The table lists maximum gap near the Fermi level and distance to the site's neighbours for 12 point defects in crystals that contain silver. All values were calculated with r2SCAN in VASP.

\begin{tabular}{lrrrr}
\hline
crystal & crystal structure & defect & max. gap near the Fermi level (eV) & mean distance to neighbours (Å) \\
\hline
VAg3O4 & C2/c & Mg-doped, cell of 32 atoms & 0.91 & 2.01 \\
AgSbO3 & Fd-3m & Sn-doped, cell of 40 atoms & 0.91 & 2.05 \\
Na3AgO2 & Ibam & Mg-doped, cell of 24 atoms & 1.26 & 2.07 \\
AgGaS2 & I-42d & O-doped, cell of 32 atoms & 1.38 & 2.18 \\
InAgS2 & I-42d & 12.5\% Zn & 0.73 & 2.39 \\
Ag3PS4 & Pmn2\_1 & Te-doped, cell of 32 atoms & 1.18 & 2.45 \\
VAg3Te4 & P-43m & Se-doped, cell of 32 atoms & 0.61 & 2.55 \\
GaAgTe2 & I-42d & Ti-doped, cell of 32 atoms & 0.43 & 2.69 \\
K2AgAs & Cmcm & 25\% Sn & 0.60 & 2.70 \\
Ag3SBr & R3 & 14.3\% Se & 0.90 & 2.77 \\
GaAgSe2 & I-42d & 12.5\% Pb & 0.47 & 2.79 \\
Ba2AgSb & Heusler & Zn-doped, cell of 32 atoms & 0.45 & 3.65 \\
\hline
\end{tabular}

O-doped AgGaS2 has the largest maximum gap near the Fermi level in the table, 1.38 eV. The smallest maximum gap near the Fermi level belongs to Ti-doped GaAgTe2, with 0.43 eV. Sorted by distance to the site's neighbours, the crystals show a mostly falling maximum gap near the Fermi level. A crystal with a larger distance to the site's neighbours usually has a smaller maximum gap near the Fermi level.

O-doped AgGaS2 and Mg-doped VAg3O4 break the trend. The distance to the site's neighbours is larger for O-doped AgGaS2 (2.18 Å) than for Mg-doped VAg3O4 (2.01 Å). The maximum gap near the Fermi level is larger for O-doped AgGaS2 (1.38 eV) than for Mg-doped VAg3O4 (0.91 eV). Of the crystals in the table, 4 contain sulfur. Mean maximum gap near the Fermi level of this group: 1.05 eV. Mean maximum gap near the Fermi level of the others: 0.70 eV. For Ag3SBr with 14.3% Se and GaAgSe2 with 12.5% Pb, the distance to the site's neighbours is close: 2.77 Å and 2.79 Å. The maximum gap near the Fermi level, however, is 0.90 eV for Ag3SBr with 14.3% Se and 0.47 eV for GaAgSe2 with 12.5% Pb.